## Maximum atomic spin moment and gap between filled and empty levels of point defects in crystals that contain germanium

Below are 6 point defects in crystals that contain germanium. For each, maximum atomic spin moment and gap between filled and empty levels were calculated with PBE, using CP2K.

```
crystal,crystal structure,defect,max. spin moment of an atom (μB),gap between filled and empty levels (eV)
Si3Ge7,R3m,"Ge vacancy (site 2 of 7), cell of 29 atoms",0.02,0.000
GeC,wurtzite,"Co-doped, cell of 48 atoms",0.76,0.117
Ge3N4,P6_3/m,"V-doped, cell of 28 atoms",1.02,0.332
Si3Ge3N8,Cc,"Sb-doped, cell of 28 atoms",0.42,0.292
Hf2GeO6,C222,16.7% N,0.92,0.365
Zn2GeSnN4,Pc,6.25% C,0.53,0.000
```

Crystals with a larger maximum atomic spin moment mostly have a larger gap between filled and empty levels as well. Co-doped GeC and Sb-doped Si3Ge3N8 break the trend. The maximum atomic spin moment is larger for Co-doped GeC (0.76 μB) than for Sb-doped Si3Ge3N8 (0.42 μB). The gap between filled and empty levels is smaller for Co-doped GeC (0.117 eV) than for Sb-doped Si3Ge3N8 (0.292 eV).